# Films that contain hydrogen: work function and density of states near the Fermi level

Each of the 10 films that contain hydrogen in this table has its work function and density of states near the Fermi level given, calculated with PBE in SIESTA 5.4.2.

| crystal | crystal structure | film | work function (eV) | DOS within 0.2 eV of the Fermi level (states/eV per atom) |
|---|---|---|---|---|
| CoNiH2(001) | – | 7 Å, Co at the surface | 4.592 | 0.910 |
| Sn3H(0001) | – | 12 Å, H-capped, H at the surface | 4.488 | 0.025 |
| LiAgH3(11-20) | R3c | 10.0 Å | 4.334 | 0.065 |
| Ge3Sn3H2(10-10) | – | 11 Å, H-capped, H at the surface | 4.034 | 0.035 |
| VNiH2(001) | – | 7 Å, V at the surface | 3.953 | 0.699 |
| Lu5H8Br2(111) | – | 14 Å, Br at the surface | 3.559 | 0.147 |
| Zr2VCoH6(010) | Amm2 | 3.6 Å | 2.830 | 0.460 |
| LiNiH2(001) | – | 7 Å, Li at the surface | 2.401 | 0.294 |
| ZrHfH4(010) | C2/m | 7.0 Å | 2.162 | 0.355 |
| LuH2(110) | fluorite | 7.1 Å | 1.654 | 0.220 |

The work function and the density of states near the Fermi level vary here without any clear connection. The work function ranges from 1.654 eV for LuH2(110) up to 4.592 eV for CoNiH2(001).